For 9 crystals of space group R-3m that contain oxygen, the table gives the volume per atom and density as obtained from PET-OMat-S calculations carried out with UPET. The mean atomic mass in the table is not a result of the calculations but follows directly from the chemical formula.

```
crystal	mean atomic mass (u)	volume per atom (Å³)	density (g/cm³)
CrAgO2	48.0	12.60	6.319
Zn2GaIn3O8	48.1	12.65	6.310
EuCuO2	61.9	16.95	6.062
Li3Fe3PtO8	34.1	10.33	5.481
Li2NbCo3O8	29.4	9.93	4.918
Li3Fe3PdO8	28.2	10.22	4.580
Li3Fe3NiO8	25.0	9.75	4.260
GeSnO4	42.6	25.10	2.816
TiGeO4	30.7	23.10	2.210
```

The largest volume per atom in the table belongs to GeSnO4 (25.10 Å³), the smallest to Li3Fe3NiO8 (9.75 Å³). The mean atomic mass and the volume per atom go roughly hand in hand: a higher mean atomic mass usually comes with a larger volume per atom. CrAgO2 and TiGeO4 go against this trend. CrAgO2 has the higher mean atomic mass of the two (48.0 u against 30.7 u), yet its volume per atom, 12.60 Å³, is smaller than that of TiGeO4, 23.10 Å³. Taking the 4 crystals that contain lithium as one group and the rest as another, the mean volume per atom comes to 10.06 Å³ and 18.08 Å³.